# Results for crystals that contain tungsten: mean nearest-neighbour distance and minimum direct gap

For 10 crystals that contain tungsten, mean nearest-neighbour distance and minimum direct gap were calculated with r2SCAN in GPAW and are given in the table. The mean atomic mass was derived from the formula alone.

```
crystal   structure  mean nearest-neighbour distance (Å)  minimum direct gap (eV)  mean atomic mass (u)
WSe3         P4/ncc                                2.347                     0.70                 105.2
Ba3WS6        Fm-3m                                2.693                     0.36                  78.8
WBi2O6         Cmce                                2.039                     1.26                  77.5
ZnWPb2O6      Fm-3m                                2.115                     3.23                  76.0
MgWPb2O6      Fm-3m                                2.114                     3.07                  71.9
Ba2CaWO6       I4/m                                2.148                     3.36                  59.5
Sr3WO6          R-3                                2.096                     3.70                  54.3
Sr2MgWO6      Fm-3m                                2.104                     3.41                  47.9
WMoO6         Fm-3m                                1.891                     0.49                  47.0
Mg3WO6          R-3                                1.944                     3.86                  35.3
```

In most pairs of crystals, the one with the higher mean atomic mass also had the larger mean nearest-neighbour distance. Against this tendency, WBi2O6 had a higher mean atomic mass than Ba2CaWO6 (77.5 u and 59.5 u) but a smaller mean nearest-neighbour distance (2.039 Å and 2.148 Å).